## Crystals of space group P2: mean nearest-neighbour distance, bulk modulus, shear modulus and density

In this exercise we look at 9 crystals of space group P2. Their mean nearest-neighbour distance, bulk modulus, shear modulus and density were calculated with PET-OMat-S, using UPET, and are listed in the table.

```
crystal     mean nearest-neighbour distance (Å)  bulk modulus (GPa)  shear modulus (GPa)  density (g/cm³)
TaVTe4Se4                                2.7063                  41                23.41             6.85
NiPdTe2Se2                               2.5088                  50                22.11             7.27
Na6WPbO8                                 2.1428                  61                37.10             5.17
Li2MnFeO4                                2.0105                 112                60.97             4.14
Ti2Al5Pt                                 2.7466                 120                37.56             5.55
MgMnW2O8                                 1.9261                 129                62.79             6.73
ZrTiVSi6                                 2.5397                 142                96.75             4.55
HfTiTa2Si8                               2.5717                 159               109.39             7.53
Co3Ir4Ru                                 2.6228                 224               153.56            16.48
```

Looking at the bulk modulus column, the highest value belongs to Co3Ir4Ru (224 GPa) and the lowest to TaVTe4Se4 (41 GPa). On the whole, the shear modulus is higher where the bulk modulus is higher. NiPdTe2Se2 goes against this tendency. Its bulk modulus is higher than that of TaVTe4Se4 (50 GPa against 41 GPa), yet its shear modulus, 22.11 GPa, is lower than the 23.41 GPa of TaVTe4Se4.